## Formation energy, minimum optical phonon frequency and maximum zone-centre phonon frequency without LO shift in a set of crystals of space group P-62m

I used MACE with MACE-MPA-0 to calculate the formation energy, minimum optical phonon frequency and maximum zone-centre phonon frequency without LO shift of 12 crystals of space group P-62m, and the table lists the results.

```
crystal   formation energy (eV/atom)  min. optical phonon at Γ (cm⁻¹)  max. phonon at Γ, no LO shift (cm⁻¹)
TaNb5N6                       -1.087                           163.72                                596.56
ZrPdSi                        -0.947                           102.35                                317.68
TiNiSi                        -0.799                           131.03                                374.87
NbPdSi                        -0.649                            94.82                                336.85
Ba2H3S6N                      -0.612                           -64.52                               2589.45
TiGaP                         -0.548                            70.47                                414.31
TiTaGe                        -0.498                            93.06                                313.49
Pt6SiGe2                      -0.452                            36.53                                296.17
Li4Te6CO                      -0.313                          -123.98                                452.47
SiGe5                          0.006                            77.08                                391.64
MnAgP                          0.106                           -74.19                                282.91
Ge5C                           0.277                            71.81                                738.78
```

Of the crystals in the table, Ge5C has the highest formation energy (0.277 eV/atom) and TaNb5N6 the lowest (-1.087 eV/atom). As a tendency, the minimum optical phonon frequency and the formation energy run in opposite directions: the crystals whose minimum optical phonon frequency is higher mostly have a formation energy that is lower.

The tendency does not hold for SiGe5 and Ba2H3S6N. The minimum optical phonon frequency is 77.08 cm⁻¹ for SiGe5 and -64.52 cm⁻¹ for Ba2H3S6N, so it is higher for SiGe5, whereas the formation energy of SiGe5 (0.006 eV/atom) is higher than that of Ba2H3S6N (-0.612 eV/atom). Crystals that contain germanium, of which there are 4, average -0.167 eV/atom in formation energy, while the others average -0.606 eV/atom. With a minimum optical phonon frequency of 70.47 cm⁻¹, TiGaP is close to Ge5C at 71.81 cm⁻¹. Their formation energies, -0.548 eV/atom and 0.277 eV/atom, are clearly different. As is customary, imaginary phonon frequencies appear in this table with a negative sign. A structure that has one is not stable in its present form.